We calculated the density and band gap of 14 crystals of space group P2_1/m with rVV10 in the unnamed code. The results are collected in the table.

| crystal | density (g/cm³) | band gap (eV) |
|---|---|---|
| WMoTe4 | 8.1 | 0.000 |
| NbMoTe4 | 7.2 | 0.000 |
| ZrMoTe4 | 6.7 | 0.000 |
| ThSe3 | 6.5 | 0.970 |
| WSnTeS3 | 6.0 | 0.000 |
| HfS3 | 5.4 | 1.169 |
| GeSnSe2 | 5.4 | 0.627 |
| ThS3 | 5.2 | 1.768 |
| CrMoO6 | 4.1 | 1.415 |
| ZrS3 | 3.6 | 1.161 |
| AgCSN | 3.6 | 1.899 |
| TiS3 | 3.1 | 0.319 |
| SnH9C3Br | 2.4 | 3.979 |
| GeH9C3Cl | 1.7 | 5.085 |

The band gap and the density tend to run in opposite directions: a larger band gap usually comes with a lower density. The tendency fails for HfS3 and TiS3. Although HfS3 has the larger band gap, 1.169 eV against 0.319 eV, its density of 5.4 g/cm³ is higher than the 3.1 g/cm³ of TiS3. The comparison of ThS3 with ZrS3 likewise departs from the trend: with a larger band gap of 1.768 eV against 1.161 eV, ThS3 still has a higher density, 5.2 g/cm³ compared with 3.6 g/cm³.